For 11 crystals that contain oxygen we calculated the volume per atom and band gap with PBEsol, using GPAW, and the results are collected in the following table.

```
crystal     structure  volume per atom (Å³)  band gap (eV)
RuSnPb2O6      P4/mmm                  12.8            0.0
PdPb3O4        I4/mmm                  15.7            0.0
TaRuPb2O6      P4/mmm                  12.7            0.0
TiO              C2/m                  10.5            0.0
RbOs2O6         Fd-3m                  14.2            0.0
Zn3CdO4         P-43m                  12.7            0.2
YInCu2O4        P-3m1                  14.4            0.7
Li3AlGa2O6       P31m                  10.9            0.8
TaBrO2         P4/mmm                  19.5            1.2
CsNaI2O8         R-3m                  18.6            2.2
ScAlO3           Imma                   9.5            3.5
```

Knowing the volume per atom of a crystal here tells us little about its band gap. The largest volume per atom belongs to TaBrO2 (19.5 Å³). The smallest volume per atom belongs to ScAlO3 (9.5 Å³).

These calculations say nothing about whether every crystal here can be synthesised. Some of them are known only from calculations.